We report the volume per atom and density of 11 crystals that contain lithium. All values were obtained from PBEsol+U calculations performed with VASP.

```
crystal                volume per atom (Å³)  density (g/cm³)
LiAg (CsCl type)                       14.9              6.4
LiGd (CsCl type)                       25.2              5.4
LiCoO2 (R-3m)                           7.8              5.2
LiCrAsI (P3m1)                         21.6              5.0
LiZnAs (half-Heusler)                  16.8              4.9
LiCuO2 (C2/m)                           9.0              4.7
LiCrAsBr (P3m1)                        19.3              4.6
LiCrAsCl (P3m1)                        17.9              3.9
Li2TiMoO6 (P4/mmm)                     11.4              3.7
Li2ZnSiSe2S2 (C2)                      20.2              3.4
LiCl (wurtzite)                        20.2              1.7
```

Of all entries, LiAg shows the highest density, 6.4 g/cm³, whereas the density of LiCl, 1.7 g/cm³, is the lowest. For the crystals listed, the density shows no evident dependence on the volume per atom.

The density equals the mean atomic mass divided by the volume per atom. With the mass in u and the volume in Å³, multiplication by 1.6605 gives the density in g/cm³. Descending one group of the periodic table, as in LiCrAsCl 3.9 g/cm³, LiCrAsBr 4.6 g/cm³, LiCrAsI 5.0 g/cm³, the density rises monotonically.